Calculations with HSEsol in VASP were carried out for 8 films with (0001) faces. The table gives the resulting electron affinity, band gap and ionisation energy. All calculations start from geometries relaxed with r2SCAN.

| crystal | crystal structure | film | electron affinity (eV) | band gap (eV) | ionisation energy (eV) |
|---|---|---|---|---|---|
| Ge(0001) | P6_3/mmc | 6.7 Å, H-capped | 3.53 | 1.44 | 4.98 |
| Te(0001) | P3_121 | 6.0 Å | 5.57 | 0.53 | 6.10 |
| ScInO3(0001) | R-3 | 19.1 Å | 2.79 | 4.46 | 7.25 |
| C(0001) | P6_3/mmc | 8.3 Å, H-capped | 0.75 | 3.42 | 4.17 |
| GeO2(0001) | P3_221 | 7.6 Å | 4.99 | 4.58 | 9.57 |
| Y2O3(0001) | P-3m1 | 5.8 Å | 2.14 | 5.33 | 7.47 |
| Sn3N4(0001) | P6_3/m | 8.6 Å | 5.54 | 0.95 | 6.49 |
| Na3Bi(0001) | P6_3/mmc | 14.4 Å | 2.71 | 0.45 | 3.17 |

Y2O3(0001) shows the largest band gap, 5.33 eV, whereas Na3Bi(0001) shows the smallest, 0.45 eV. Crystals with a higher ionisation energy tend to have a larger band gap as well. Te(0001) and C(0001) run against this tendency. Te(0001) has the higher ionisation energy of the two (6.10 eV against 4.17 eV), yet its band gap is smaller (0.53 eV against 3.42 eV). Of the crystals in the table, 3 contain oxygen. Their mean band gap is 4.79 eV, while that of the other crystals is 1.36 eV.